**Calculated shear modulus and Poisson's ratio for crystals that contain manganese**

This brief collects calculated values of shear modulus and Poisson's ratio for 8 crystals that contain manganese. All calculations were done with PET-OMat-S in UPET.

```
crystal   structure  shear modulus (GPa)  Poisson's ratio
Mn2AlBi      Pmn2_1                24.38             0.30
MnSnS2         C2/m                28.47             0.30
MnFeAgO4       Imma                38.79             0.37
ZrHf3Mn8       P3m1                39.91             0.38
Hf3Mn        P4/mmm                40.02             0.34
MnCoPt2        P3m1                44.65             0.38
MnPtSiGe       P2_1                53.85             0.31
MnFeB        P4/mbm               129.28             0.20
```

In this table, the Poisson's ratio and the shear modulus show no clear relation to each other.